### Computed density of states near the Fermi level, Fermi velocity and degree of spin polarisation near the Fermi level for crystals of three elements

PBEsol calculations performed in FLEUR provide the density of states near the Fermi level, Fermi velocity and degree of spin polarisation near the Fermi level of the 7 crystals of three elements collected here.

| crystal | DOS within 0.2 eV of the Fermi level (states/eV per atom) | mean Fermi velocity (×10⁵ m/s) | degree of spin polarisation (%) |
|---|---|---|---|
| MnPd2As (Heusler) | 0.4 | 5.54 | 10.8 |
| AlFe2Cu (Pmmm) | 0.6 | 3.69 | 29.2 |
| ScTiCu2 (Pmm2) | 0.9 | 2.03 | 25.0 |
| FeCoPt2 (Pmmm) | 1.0 | 3.08 | 59.0 |
| Co2CuAg (P2/m) | 1.0 | 2.99 | 68.9 |
| FeNiPt2 (P-6m2) | 1.1 | 3.06 | 58.2 |
| Co2NiCu (Cm) | 1.1 | 2.57 | 69.3 |

- Co2NiCu and MnPd2As mark the two ends of the degree of spin polarisation near the Fermi level range, at 69.3 % and 10.8 % respectively.
- Degree of spin polarisation near the Fermi level and density of states near the Fermi level are positively correlated in this set: crystals whose degree of spin polarisation near the Fermi level is higher mostly have a higher density of states near the Fermi level.
- This does not apply to every pair. Co2CuAg has a higher degree of spin polarisation near the Fermi level than FeNiPt2 (68.9 % and 58.2 %) and nevertheless a lower density of states near the Fermi level (1.0 states/eV per atom and 1.1 states/eV per atom).
- Among the entries, 3 crystals contain cobalt. Their mean degree of spin polarisation near the Fermi level is 65.7 %, against 30.8 % for the rest of the table.